## Fermi velocity and elastic constant C44 of crystals that contain cadmium

The table lists the Fermi velocity and elastic constant C44 of 19 crystals that contain cadmium, all calculated with PBEsol in GPAW.

| crystal | structure | mean Fermi velocity (×10⁵ m/s) | C44 (GPa) |
|---|---|---|---|
| Li2CdPt | F-43m | 7.9 | 40.7 |
| CdSiCS | P3m1 | 3.2 | 42.3 |
| Li2InCd | Heusler | 12.3 | 44.1 |
| NbCd3 | Cu3Au type | 4.9 | 73.0 |
| Li2CdSn | Heusler | 9.5 | 44.3 |
| LiCdPtSn | F-43m | 10.0 | 57.6 |
| Li3Cd | Fm-3m | 7.8 | 21.1 |
| Li2CdAg | F-43m | 9.3 | 33.0 |
| NaCd | CsCl type | 10.1 | 19.3 |
| Mg2CdCu | Heusler | 12.1 | 51.6 |
| Cd2AgAu | Heusler | 14.7 | 56.8 |
| Li2CdSi | Heusler | 8.2 | 54.6 |
| SrCd | CsCl type | 5.8 | 23.3 |
| MnCd2 | P4/mmm | 5.1 | 45.2 |
| CdPbSe2 | P4/mmm | 6.7 | 17.9 |
| CdPdO2 | P4/mmm | 3.6 | 8.1 |
| CdPbS2 | P4/mmm | 6.4 | 21.6 |
| Cd3Mo | Cu3Au type | 2.7 | 76.3 |
| ScCd | CsCl type | 3.3 | 64.5 |

No crystal in the table exceeds Cd3Mo in elastic constant C44 (76.3 GPa), and none falls below CdPdO2 (8.1 GPa). No clear relation between the Fermi velocity and the elastic constant C44 appears in this table.